# Calculated transverse speed of sound, density, bulk modulus and formation energy for crystals of three elements

Computed values of the transverse speed of sound, density, bulk modulus and formation energy are given for 16 crystals of three elements. We used MACE-MPA-0 within MACE 0.3.16.

| crystal | transverse speed of sound (km/s) | density (g/cm³) | bulk modulus (GPa) | formation energy (eV/atom) |
|---|---|---|---|---|
| MnCoPd6 (P4/mmm) | 2.432 | 10.4 | 148.6 | −0.10 |
| Zr2Hf2N3 (R3m) | 2.980 | 10.1 | 215.3 | −1.52 |
| TaW3Si8 (Cmmm) | 4.327 | 9.7 | 274.4 | −0.37 |
| MnCoPd2 (Pmmm) | 2.723 | 9.5 | 155.8 | −0.07 |
| Ga12CoIr3 (Amm2) | 2.399 | 8.8 | 112.3 | −0.35 |
| SrSnPb2 (P4/mmm) | 1.446 | 8.3 | 33.4 | −0.36 |
| AlMoN2 (Pmma) | 4.704 | 6.5 | 311.8 | −0.59 |
| GaIn2N3 (Cm) | 3.082 | 6.5 | 123.6 | −0.11 |
| ZrFe6Si6 (P6/mmm) | 4.020 | 6.2 | 164.6 | −0.48 |
| NaGa6Pd (P4/mmm) | 1.671 | 5.7 | 49.8 | −0.28 |
| Ti2SiGe (Pmn2_1) | 3.811 | 5.3 | 146.3 | −0.66 |
| Zr3GeO8 (C2/m) | 4.010 | 5.3 | 182.4 | −3.01 |
| MnZnSe2 (P-6m2) | 1.616 | 4.9 | 51.0 | −0.45 |
| Mg3ZnSe4 (C2/m) | 2.875 | 4.6 | 63.8 | −1.03 |
| MgBe2As2 (P-3m1) | 3.125 | 3.9 | 81.0 | −0.32 |
| B3P2N (Imm2) | 5.787 | 3.0 | 181.7 | −0.33 |

At 311.8 GPa, AlMoN2 shows the highest bulk modulus of the set. SrSnPb2 shows the lowest, with 33.4 GPa. In most cases, the crystals with a higher transverse speed of sound also have a higher bulk modulus. MgBe2As2 and MnCoPd6 run against this trend. MgBe2As2 has the higher transverse speed of sound (3.125 km/s against 2.432 km/s). Yet its bulk modulus is lower (81.0 GPa against 148.6 GPa).